# Calculated mean nearest-neighbour distance and work function for films with (10-10) faces

For 17 films with (10-10) faces, the table gives the mean nearest-neighbour distance and work function as calculated in Quantum ESPRESSO at the PBEsol level.

```
crystal,crystal structure,film,mean nearest-neighbour distance (Å),work function (eV)
CaHgSb(10-10),P-62m,20.7 Å,3.032,3.3
Ta2C(10-10),–,"11 Å, Ta at the surface",2.144,3.7
Ba2TiNbS6(10-10),P-3m1,17.5 Å,2.568,3.7
Zr2AlN(10-10),P6_3/mmc,14.0 Å,2.388,3.8
Al3Cu(10-10),P-3m1,7.3 Å,2.540,3.9
Ti2NbN3(10-10),P-3m1,10.4 Å,2.022,4.0
Ti2NbAl3(10-10),P-3m1,15.6 Å,2.653,4.1
In3Ag2(10-10),P-3m1,12.2 Å,2.812,4.2
TiMoN2(10-10),P-3m1,4.9 Å,2.031,4.4
TaMoN2(10-10),P-3m1,7.4 Å,2.121,4.5
MnFeTe2(10-10),P-3m1,3.5 Å,2.624,4.6
Tc(10-10),hcp,11.8 Å,2.651,4.6
ScInN2(10-10),R-3m,5.6 Å,2.078,4.6
CrPtTe2(10-10),P-3m1,10.9 Å,2.719,4.7
MoN(10-10),P6_3/mmc,12.3 Å,2.114,4.9
Pd3Te4Se2(10-10),–,"10 Å, Se at the surface",2.603,5.3
AuPd(10-10),R-3m,6.5 Å,2.732,5.3
```

No clear trend links the work function to the mean nearest-neighbour distance across these crystals. The mean nearest-neighbour distance is largest for CaHgSb(10-10), at 3.032 Å, and smallest for Ti2NbN3(10-10), at 2.022 Å.